## Minimum direct gaps in crystals that contain tin, calculated values

Below are 16 crystals that contain tin. The columns give their minimum direct gaps. These values come from LDA calculations in PySCF 2.15.1. The crystal structures were relaxed beforehand with PBE+D3(BJ). The mean atomic mass is not a calculated result. It follows from the formula.

```
crystal           mean atomic mass (u)  minimum direct gap (eV)
MgSnO2 (P4mm)                    43.75                     1.84
Sn2SeS3 (Cm)                     68.76                     0.99
Sn2SeS3 (P3m1)                   68.76                     0.93
Sn2SeS3 (P-3m1)                  68.76                     1.10
Sn4Se3S5 (Pm)                    72.67                     0.69
PtSnS4 (C2/m)                    73.67                     1.23
SnSeS (P2/m)                     76.58                     0.82
SnSeS (P-3m1)                    76.58                     0.77
SnSeS (P6_3mc)                   76.58                     0.79
Sn3PbO4 (P4mm)                   78.42                     0.18
Pt3SnS8 (P-3m1)                  80.04                     0.15
Sn3Se4S2 (R3)                    81.79                     0.72
Sn3Se4S2 (P3m1)                  81.79                     0.79
Sn3Se4S2 (P-3m1)                 81.79                     0.74
Sn2Se3S (Pm)                     84.40                     0.62
PtSnSe2S2 (Pm)                   89.31                     0.46
```

The minimum direct gap mostly falls as the mean atomic mass grows. A few crystals may break this pattern. An exception: Sn3Se4S2 (P3m1) has a mean atomic mass of 81.79 u, above the 72.67 u of Sn4Se3S5. Its minimum direct gap, 0.79 eV, is larger than the 0.69 eV of Sn4Se3S5. Another exception follows from PtSnS4 and Sn2SeS3 (P3m1). For PtSnS4, the mean atomic mass is 73.67 u. For Sn2SeS3 (P3m1), it is 68.76 u. So PtSnS4 has the higher mean atomic mass. The minimum direct gap of PtSnS4, however, is larger: 1.23 eV against 0.93 eV. MgSnO2 has the largest minimum direct gap in the table, at 1.84 eV. Pt3SnS8 has the smallest, at 0.15 eV.